### Computed values of band gap, effective electron mass and effective hole mass for crystals of four elements

The table below lists the band gap, effective electron mass and effective hole mass of 6 crystals of four elements, as calculated with r2SCAN+D3(BJ)-ATM in the unnamed plane-wave code. Before the calculations, the structures were relaxed with PBEsol.

```json
[
  {"crystal": "AlGa2In2As5 (R3m)", "band gap (eV)": 0.4, "electron mass (mₑ)": 0.04, "hole mass (mₑ)": 0.11},
  {"crystal": "MgZnHgTe3 (C222)", "band gap (eV)": 1.2, "electron mass (mₑ)": 0.11, "hole mass (mₑ)": 0.26},
  {"crystal": "MgZnHgTe3 (C222_1)", "band gap (eV)": 1.4, "electron mass (mₑ)": 0.12, "hole mass (mₑ)": 0.33},
  {"crystal": "NaLiGa2Se4 (C222_1)", "band gap (eV)": 2.5, "electron mass (mₑ)": 0.29, "hole mass (mₑ)": 0.65},
  {"crystal": "SrCaAsI (Pmm2)", "band gap (eV)": 1.1, "electron mass (mₑ)": 0.32, "hole mass (mₑ)": 0.90},
  {"crystal": "ZrHf2Si3N8 (P1)", "band gap (eV)": 3.1, "electron mass (mₑ)": 1.04, "hole mass (mₑ)": 1.62}
]
```

- The band gap is largest for ZrHf2Si3N8, with 3.1 eV, and smallest for AlGa2In2As5, with 0.4 eV.
- As a rule, those crystals whose effective electron mass is larger also have a band gap that is larger.
- Not every pair follows the trend. SrCaAsI, whose effective electron mass is larger than that of MgZnHgTe3 (C222_1) (0.32 mₑ versus 0.12 mₑ), has a band gap of 1.1 eV, which is smaller than the 1.4 eV found for MgZnHgTe3 (C222_1).